**Films with (11-20) faces: band gap and electron affinity**

The table lists the band gap and electron affinity of 10 films with (11-20) faces, as calculated with PBE+D4 in VASP 6.6.1. The crystal structures had been relaxed with PBEsol before these calculations.

```
crystal          crystal structure    film  band gap (eV)  electron affinity (eV)
InN(11-20)                wurtzite   5.3 Å            0.4                     4.8
GaAs(11-20)               wurtzite   6.0 Å            0.8                     4.4
Cd2SeS(11-20)                  R3m   8.4 Å            1.6                     4.2
In2AsP(11-20)                  R3m  10.6 Å            0.9                     4.1
MgCdTe2(11-20)                 R3m   9.2 Å            2.0                     3.6
ZnS(11-20)                wurtzite   7.6 Å            2.8                     3.4
SrAl2Si2(11-20)              P-3m1   8.4 Å            0.4                     3.2
LiInAsCl(11-20)                R3m   4.2 Å            2.2                     3.2
Ca2BrN(11-20)                 R-3m   5.5 Å            0.6                     2.3
BaSrNF(11-20)                  R3m   7.7 Å            0.7                     1.5
```

Among the listed crystals, the electron affinity is largest for InN(11-20), at 4.8 eV, and smallest for BaSrNF(11-20), at 1.5 eV. In this table, electron affinity and band gap do not appear to be related in any clear way. A mean electron affinity of 2.9 eV is found for the 3 crystals that contain nitrogen, compared with 3.7 eV for the rest.